Notes on crystals that contain thorium: density, formation energy and density of states near the Fermi level

Below you find the density, formation energy and density of states near the Fermi level for 11 crystals that contain thorium. The numbers are calculated values. We used PBEsol in the unnamed code.

| crystal | density (g/cm³) | formation energy (eV/atom) | DOS within 0.2 eV of the Fermi level (states/eV per atom) |
|---|---|---|---|
| ThSi (CsCl type) | 9.4 | -0.4273 | 1.43 |
| ThGe2 (I4_1/amd) | 9.4 | -0.5791 | 0.58 |
| ThAgPO (P4/nmm) | 9.6 | -1.9473 | 0.03 |
| ThNi2Ge2 (P4/nmm) | 10.1 | -0.7880 | 0.48 |
| Th2BiN2 (I4/mmm) | 10.3 | -1.5655 | 0.17 |
| Th3LaZn2 (Fmm2) | 10.3 | -0.1201 | 1.16 |
| ThCu2 (P6/mmm) | 10.7 | -0.1783 | 0.69 |
| Th2Pd (I4/mcm) | 12.4 | -0.5005 | 1.11 |
| ThPb (I4_1/amd) | 12.4 | -0.2746 | 0.99 |
| ThInIr (P-62m) | 13.5 | -0.7509 | 0.69 |
| ThPt2Ge2 (I4/mmm) | 13.6 | -0.8485 | 0.49 |

The formation energy spans a range from -1.9473 eV/atom for ThAgPO to -0.1201 eV/atom for Th3LaZn2. Compare the density of states near the Fermi level with the formation energy. On the whole, a higher density of states near the Fermi level comes with a higher formation energy. The tendency does not always hold. For Th2Pd the density of states near the Fermi level is 1.11 states/eV per atom, for ThCu2 it is 0.69 states/eV per atom. The formation energy of Th2Pd is -0.5005 eV/atom, which is lower than the -0.1783 eV/atom of ThCu2.